The table below lists the effective hole mass and minimum direct gap of 8 crystals that contain tin, calculated with r2SCAN+D3(BJ) in VASP 6.6.1. The crystal structures used in these calculations had previously been relaxed with PBEsol. Unlike the other columns, the mean atomic mass is not a result of the calculations but is obtained from the formula of each crystal.

| crystal | structure | hole mass (mₑ) | mean atomic mass (u) | minimum direct gap (eV) |
|---|---|---|---|---|
| Mg2GeSnO6 | R3 | 1.9 | 33.59 | 4.0 |
| SiGeSn2O8 | Cmm2 | 1.5 | 38.84 | 2.1 |
| Sn3PbO8 | Cmmm | 1.5 | 57.61 | 0.7 |
| SrCaSn2O6 | Fm-3m | 1.0 | 46.11 | 2.4 |
| Sn2IF3 | Cmcm | 0.6 | 70.22 | 2.9 |
| Sn5PbC6 | P3m1 | 0.2 | 72.73 | 0.6 |
| Cs2CdSnCl6 | P4/mmm | 0.2 | 70.96 | 1.5 |
| Cs2SnPbCl6 | P4/mmm | 0.1 | 80.44 | 1.4 |

Of all entries, Mg2GeSnO6 has the largest effective hole mass and Cs2SnPbCl6 the smallest effective hole mass, at 1.9 mₑ and 0.1 mₑ respectively. An inverse relation between mean atomic mass and effective hole mass is apparent. Crystals whose mean atomic mass is higher generally have a smaller effective hole mass, though not in every case. An exception is Sn3PbO8. Its mean atomic mass (57.61 u) is higher than that of SrCaSn2O6 (46.11 u), yet its effective hole mass, 1.5 mₑ, is larger than the 1.0 mₑ of SrCaSn2O6. The 4 crystals that contain oxygen have a mean effective hole mass of 1.5 mₑ, compared with 0.3 mₑ for the remaining ones.